We ran PBE calculations in SIESTA for 7 crystals of space group C2/m that contain rhenium, and the table shows the resulting mean nearest-neighbour distance and density. Keep in mind that the mean atomic mass comes from the chemical formula, not from the calculations.

| crystal | mean nearest-neighbour distance (Å) | density (g/cm³) | mean atomic mass (u) |
|---|---|---|---|
| TaNbRe2 | 2.76 | 16.37 | 161.57 |
| Hf2TaNbRe2 | 2.83 | 14.86 | 167.21 |
| TiNbRe2 | 2.71 | 13.45 | 128.30 |
| Zr2Ta2ReW | 2.85 | 13.14 | 152.40 |
| Zr2Cr2ReW | 2.74 | 10.89 | 109.42 |
| Zr2Nb2ReW | 2.86 | 10.63 | 123.05 |
| Zr2V2ReW | 2.78 | 10.40 | 109.06 |

There is a general trend in the table for the density to be higher where the mean atomic mass is higher. The trend does not hold for Hf2TaNbRe2 and TaNbRe2. Hf2TaNbRe2 has a higher mean atomic mass than TaNbRe2 (167.21 u and 161.57 u). Its density of 14.86 g/cm³ is still lower than the 16.37 g/cm³ of TaNbRe2. The atoms in Hf2TaNbRe2 take up 18.682 Å³ each and those in TaNbRe2 take up 16.388 Å³. That difference is what makes Hf2TaNbRe2 less dense, even with its heavier atoms.